The mean nearest-neighbour distance and band gap of crystals of space group Fm-3m

Calculations with PBE in SIESTA give the mean nearest-neighbour distance and band gap of 12 crystals of space group Fm-3m, collected in the table.

```json
[
  {"crystal": "Ca2ZrTiO6", "mean nearest-neighbour distance (Å)": 2.133, "band gap (eV)": 2.4},
  {"crystal": "Ba2ZrTiO6", "mean nearest-neighbour distance (Å)": 2.197, "band gap (eV)": 2.3},
  {"crystal": "La2ScInO6", "mean nearest-neighbour distance (Å)": 2.212, "band gap (eV)": 2.7},
  {"crystal": "ZrGe2SnO6", "mean nearest-neighbour distance (Å)": 2.223, "band gap (eV)": 1.5},
  {"crystal": "Cs2GaTlF6", "mean nearest-neighbour distance (Å)": 2.302, "band gap (eV)": 4.7},
  {"crystal": "NaSr2OsS6", "mean nearest-neighbour distance (Å)": 2.583, "band gap (eV)": 0.0},
  {"crystal": "Zn3Au", "mean nearest-neighbour distance (Å)": 2.696, "band gap (eV)": 0.0},
  {"crystal": "VW3", "mean nearest-neighbour distance (Å)": 2.723, "band gap (eV)": 0.0},
  {"crystal": "K2TeCl6", "mean nearest-neighbour distance (Å)": 2.807, "band gap (eV)": 2.3},
  {"crystal": "Nb3W", "mean nearest-neighbour distance (Å)": 2.836, "band gap (eV)": 0.0},
  {"crystal": "Na3Au", "mean nearest-neighbour distance (Å)": 3.154, "band gap (eV)": 0.0},
  {"crystal": "K3Na", "mean nearest-neighbour distance (Å)": 4.215, "band gap (eV)": 0.0}
]
```

The largest mean nearest-neighbour distance belongs to K3Na (4.215 Å), the smallest to Ca2ZrTiO6 (2.133 Å). In most cases, the band gap is smaller where the mean nearest-neighbour distance is larger. Cs2GaTlF6 departs from this trend: its mean nearest-neighbour distance of 2.302 Å exceeds the 2.197 Å of Ba2ZrTiO6, yet its band gap of 4.7 eV is larger than the 2.3 eV of Ba2ZrTiO6. With similar mean nearest-neighbour distances of 2.807 Å and 2.836 Å, K2TeCl6 and Nb3W still differ markedly in band gap: 2.3 eV against 0.0 eV. PBE tends to underestimate band gaps relative to experiment.